**Defect formation energy and maximum shift of a host atom of lithium interstitials**

Below are 16 lithium interstitials with their defect formation energy and maximum shift of a host atom. We computed them with MACE-MPA-0, using MACE 0.3.16.

```
crystal	crystal structure	defect	defect formation energy (eV)	max. shift of a host atom (Å)
Si2SnN4	Cc	Li interstitial, cell of 29 atoms	-0.075	1.19
Al2Ga2SiO8	C2/m	Li interstitial, cell of 40 atoms	-1.339	0.17
Si2Ge	P3m1	Li interstitial, cell of 25 atoms	0.152	0.10
Zr3HfO8	Amm2	Li interstitial, cell of 25 atoms	0.904	0.25
La2O3	P-3m1	Li interstitial, +1% biaxial strain in the (0001) plane, cell of 31 atoms	0.560	0.37
SiGe5	P6_3mc	Li interstitial, cell of 49 atoms	0.052	0.05
TiGeO4	Cmmm	Li interstitial, cell of 25 atoms	-1.383	0.18
Al3InP4	P-43m	Li interstitial, cell of 33 atoms	-0.035	0.10
Si	diamond	Li interstitial, cell of 33 atoms	0.319	0.09
Si3GeO8	Cmmm	Li interstitial, cell of 25 atoms	0.645	0.12
ZrHfTiGeO8	I-4	Li interstitial, cell of 25 atoms	-0.457	0.20
SiO2	C2	Li interstitial, cell of 25 atoms	-1.020	0.16
K2S	antifluorite	Li interstitial, cell of 25 atoms	0.645	2.42
Al2Ga2PN3	P3m1	Li interstitial, cell of 33 atoms	1.011	0.09
CsYO2	P6_3/mmc	Li interstitial, cell of 33 atoms	0.423	0.57
MgZn2CdO4	Pm	Li interstitial, cell of 33 atoms	-0.500	0.23
```

Across the table, the maximum shift of a host atom ranges from 0.05 Å for the Li interstitial in SiGe5 to 2.42 Å for the Li interstitial in K2S. We see no clear link between the maximum shift of a host atom and the defect formation energy here.

Defect energies are for neutral defects, with atoms exchanged with the pure elements.